# Calculated minimum direct gaps of crystals that contain fluorine

Listed below are the minimum direct gaps of 7 crystals that contain fluorine. The numbers come from calculations with LDA as the method and FLEUR MaX-R8.1 as the code. Lattice and atomic positions were taken from an earlier relaxation carried out with PBE. Mean atomic masses were worked out from the formulas and do not depend on the method of calculation.

```
crystal         structure  minimum direct gap (eV)  mean atomic mass (u)
RbHgF3   cubic perovskite                      2.5                 68.61
CsPbF3             I4/mcm                      2.9                 79.42
BaClF              P4/nmm                      5.2                 63.93
RbF             CsCl type                      5.5                 52.23
LuF3                P-3m1                      6.6                 57.99
K2SiF6              Fm-3m                      6.8                 24.47
KMgF3    cubic perovskite                      7.0                 24.08
```

Crystals with a higher mean atomic mass tend to have a smaller minimum direct gap. CsPbF3 and RbHgF3 go against this tendency: CsPbF3 has the higher mean atomic mass (79.42 u against 68.61 u), yet its minimum direct gap is larger, 2.9 eV against 2.5 eV. The largest minimum direct gap in this set belongs to KMgF3 (7.0 eV) and the smallest to RbHgF3 (2.5 eV).